Table of minimum direct gap, density and mean nearest-neighbour distance for crystals of space group P4/mmm

Here you'll find 12 crystals of space group P4/mmm. For each, the minimum direct gap, density and mean nearest-neighbour distance were calculated with PBE in Quantum ESPRESSO.

| crystal | minimum direct gap (eV) | density (g/cm³) | mean nearest-neighbour distance (Å) |
|---|---|---|---|
| Ba3ZnP2Se | 0.82 | 4.24 | 2.795 |
| Sr2ScNbO6 | 0.99 | 5.01 | 2.145 |
| Cs2SnPbBr6 | 1.10 | 4.20 | 3.209 |
| ScNbPb2O6 | 1.50 | 7.83 | 2.158 |
| RbLaTi2O6 | 1.99 | 5.58 | 2.127 |
| ScH2F | 2.21 | 1.78 | 1.968 |
| BaNa4S2Br2 | 2.23 | 2.58 | 2.850 |
| HfAl2SnO6 | 2.27 | 7.18 | 1.998 |
| LiHf2BiO6 | 2.54 | 8.01 | 2.211 |
| RbLaHf2O6 | 3.64 | 7.92 | 2.230 |
| KLaHf2O6 | 3.68 | 7.47 | 2.221 |
| BaSrF4 | 6.61 | 4.47 | 2.594 |

Among these, Cs2SnPbBr6 has the largest mean nearest-neighbour distance (3.209 Å) and ScH2F has the smallest mean nearest-neighbour distance (1.968 Å). In this table, the mean nearest-neighbour distance and the density don't seem to be related in any clear way.